## Calculated values of density, minimum direct gap and volume per atom for crystals that contain zinc

We calculate the density, minimum direct gap and volume per atom of 10 crystals that contain zinc with HISS in the unnamed code, and the table below gives the results.

```
crystal      structure  density (g/cm³)  minimum direct gap (eV)  volume per atom (Å³)
ZnS          rock salt             5.00                     3.99                 16.18
ZnS        zinc blende             4.13                     3.93                 19.57
ZnCd3S4           P3m1             4.66                     2.82                 23.67
Zn2SeO           P-4m2             5.74                     2.08                 16.33
ScZnCuSe3           Cm             4.73                     2.68                 24.02
ZnAlCuSe3           Cm             4.92                     2.34                 22.08
ZnS               P3m1             4.13                     3.93                 19.58
HfZnN2            P3m1             9.43                     4.55                 11.97
ZnS                R3m             4.13                     3.96                 19.58
Zn2HgTe3    I2_12_12_1             7.22                     1.02                 27.39
```

HfZnN2 has the largest minimum direct gap in the table, 4.55 eV, and Zn2HgTe3 has the smallest minimum direct gap, 1.02 eV. The minimum direct gap tends to fall as the volume per atom rises: where the volume per atom is larger, the minimum direct gap is mostly smaller. ZnCd3S4 and Zn2SeO go against this tendency: ZnCd3S4 has the larger volume per atom (23.67 Å³ against 16.33 Å³), yet its minimum direct gap is larger, 2.82 eV against 2.08 eV.